Calculated minimum direct gaps for crystals of space group Pm that contain selenium

Below are calculated values of the minimum direct gaps for 12 crystals of space group Pm that contain selenium. The method throughout was G0W0@PBE, run in VASP. The geometries used here come from an earlier relaxation with PBE+D3(BJ). Unlike the other columns, the mean atomic mass is not a computed quantity but follows from the formula.

| crystal | mean atomic mass (u) | minimum direct gap (eV) |
|---|---|---|
| Mo4TeSeS6 | 65.23 | 1.56 |
| In4Se3S | 91.03 | 0.98 |
| ScSb3Te4Se2 | 107.86 | 0.90 |
| GaInSe2 | 85.62 | 1.14 |
| TiPtSe2S2 | 77.50 | 1.15 |
| PtSnSe2S2 | 89.31 | 1.05 |
| W2Mo2Se3S5 | 79.73 | 1.64 |
| Mo4TeSe7 | 88.68 | 1.18 |
| W4Se5S3 | 102.20 | 1.50 |
| Ga4Se3S | 68.48 | 1.87 |
| TaVSe5 | 89.54 | 1.08 |
| BiSb3Te2Se4 | 114.53 | 0.42 |

On the whole, crystals with a larger minimum direct gap have a lower mean atomic mass. The tendency is not without exceptions. W4Se5S3 goes against this: its minimum direct gap is larger than that of GaInSe2 (1.50 eV against 1.14 eV), yet its mean atomic mass is higher (102.20 u against 85.62 u). Taking only the 7 crystals that contain sulfur gives a mean minimum direct gap of 1.39 eV. The rest of the table gives 0.94 eV. For minimum direct gap, the extremes are Ga4Se3S at 1.87 eV and BiSb3Te2Se4 at 0.42 eV, the former being the largest and the latter the smallest in the set.